### Crystals of space group R3m that contain nitrogen compared by density and bulk modulus

For 11 crystals of space group R3m that contain nitrogen the table gives density and bulk modulus. The numbers were calculated with MACE-MPA-0, run in MACE 0.3.16.

```
crystal,density (g/cm³),bulk modulus (GPa)
Hf3TiC3N,11.09,270.30
HfTi4Nb2N7,7.56,270.47
HfTi4Al2N7,6.40,235.42
Al5P3N2,2.59,105.40
AlIn4N5,6.17,124.67
Sc4Al3N7,4.16,219.69
CuSeCN,3.53,45.87
ZrMoCN,7.81,227.47
ZrHfNO,10.08,218.73
Al5As2P2N,3.06,90.77
Zr4HfCN4,8.27,259.99
```

Crystals with a higher density tend to have a higher bulk modulus as well, though not in every case. The trend fails for ZrHfNO and HfTi4Nb2N7. ZrHfNO leads in density, 10.08 g/cm³ to 7.56 g/cm³, and yet its bulk modulus of 218.73 GPa is lower than the 270.47 GPa of HfTi4Nb2N7. The same thing happens with CuSeCN and Al5P3N2. CuSeCN has the higher density of the two, 3.53 g/cm³ compared with 2.59 g/cm³, and still its bulk modulus of 45.87 GPa is lower than that of Al5P3N2, which is 105.40 GPa. These results do not settle whether every crystal here can be made. Some of them are only known on paper.